**A survey of films that contain germanium by calculated work function and mean nearest-neighbour distance**

Listed below are 13 films that contain germanium, each with its work function and mean nearest-neighbour distance as calculated with PBE in GPAW.

| crystal | crystal structure | film | work function (eV) | mean nearest-neighbour distance (Å) |
|---|---|---|---|---|
| Ba2Ge(010) | Pnma | 5.5 Å | 2.04 | 3.2902 |
| GePb(110) | zinc blende | 6.8 Å | 4.54 | 2.7943 |
| SrLaGe4(11-20) | – | 8 Å, La at the surface | 3.87 | 2.7775 |
| NaCdAu2Ge2(100) | Imm2 | 8.6 Å | 3.94 | 2.7066 |
| W3Si5Ge(010) | Imm2 | 9.8 Å | 4.86 | 2.5834 |
| MoSiGe(001) | Cmcm | 9.3 Å | 4.25 | 2.5705 |
| TiNbSi2Ge2(100) | C2 | 8.6 Å | 4.21 | 2.5560 |
| CuAuGe2(10-10) | P-3m1 | 13.7 Å | 4.55 | 2.5407 |
| PtGe2(010) | Pnnm | 9.4 Å | 4.57 | 2.5039 |
| Ru2SiGe(001) | P2_1 | 9.7 Å | 4.53 | 2.4159 |
| GeSnCl(0001) | – | 7 Å, H-capped, Cl at the surface | 6.21 | 2.3993 |
| Ni2SiGe(100) | P2_1 | 4.7 Å | 4.55 | 2.3511 |
| GeSiC2(11-20) | R3m | 9.5 Å | 4.64 | 1.7215 |

The mean nearest-neighbour distance ranges from 1.7215 Å for GeSiC2(11-20) to 3.2902 Å for Ba2Ge(010). As a rule, the mean nearest-neighbour distance tends to be smaller where the work function is larger. Against this tendency, W3Si5Ge(010) has a larger work function than Ru2SiGe(001) (4.86 eV against 4.53 eV) but a larger mean nearest-neighbour distance (2.5834 Å against 2.4159 Å). Similar in work function (4.55 eV and 4.64 eV), the crystals CuAuGe2(10-10) and GeSiC2(11-20) nonetheless differ markedly in mean nearest-neighbour distance, at 2.5407 Å and 1.7215 Å.